Here you will find 10 point defects in crystals that contain zinc with their maximum gap near the Fermi level and change in volume per atom, each value calculated using PBE+D3(BJ) as implemented in VASP 6.6.1.

```
crystal	crystal structure	defect	max. gap near the Fermi level (eV)	change in volume (%)
ZnAl2SiO6	P-3m1	Ga-doped, cell of 40 atoms	2.4	-2.9
MgZnO2	Pmma	25% Al, +2% biaxial strain in the (100) plane	1.3	0.0
ZnSiN2	R3m	Al-doped, +0.8% biaxial strain in the (0001) plane, cell of 28 atoms	1.0	-0.9
MgZnCl4	C2/m	25% Ga	2.4	1.8
ZnPb3O4	P4mm	8.33% In	0.8	-0.8
ZnSn2O3	P2_1/m	Au-doped, cell of 24 atoms	0.4	-4.0
ZnSnTe2	R3m	Hg-doped, cell of 28 atoms	0.2	1.5
ZnSnSe2	R3m	25% Al	0.5	-0.6
ZnPbSeS	P3m1	In-doped, cell of 32 atoms	0.4	-1.1
ZnCdSeS	R3m	14.3% P	0.8	-0.6
```

In this table the maximum gap near the Fermi level and the change in volume per atom show no clear relation to each other.